Results for point defects in crystals that contain molybdenum: outward shift of the neighbours and gap between filled and empty levels

Values of outward shift of the neighbours and gap between filled and empty levels were calculated for 7 point defects in crystals that contain molybdenum using PBE+D3(BJ) in the unnamed code and are tabulated here.

```
crystal   crystal structure                                             defect  mean outward shift of neighbours (Å)  gap between filled and empty levels (eV)
WMo3Se8               P-6m2   W-on-Mo antisite (site 1 of 2), cell of 48 atoms                                 0.003                                     0.760
W3MoSe8               P-6m2          W vacancy (site 2 of 2), cell of 35 atoms                                -0.039                                     0.000
WMoSe2S2              P-6m2                 Se-on-S antisite, cell of 24 atoms                                 0.025                                     0.787
Mo2TeSe3               P3m1         Se vacancy (site 2 of 3), cell of 23 atoms                                -0.056                                     0.159
W3MoS8                 Imm2          W vacancy (site 2 of 2), cell of 23 atoms                                -0.010                                     0.101
Mo4SeS7                P3m1  Se-on-Mo antisite (site 2 of 4), cell of 48 atoms                                 0.073                                     0.000
WMoS4                 P-3m1                        W vacancy, cell of 47 atoms                                -0.002                                     0.000
```

The outward shift of the neighbours and the gap between filled and empty levels show no clear relation in this table. The largest and smallest values of outward shift of the neighbours are found for the Se-on-Mo antisite in Mo4SeS7 (0.073 Å) and the Se vacancy in Mo2TeSe3 (-0.056 Å) respectively. A mean outward shift of the neighbours of 0.021 Å is found for the 4 crystals that contain sulfur. The other crystals average -0.031 Å.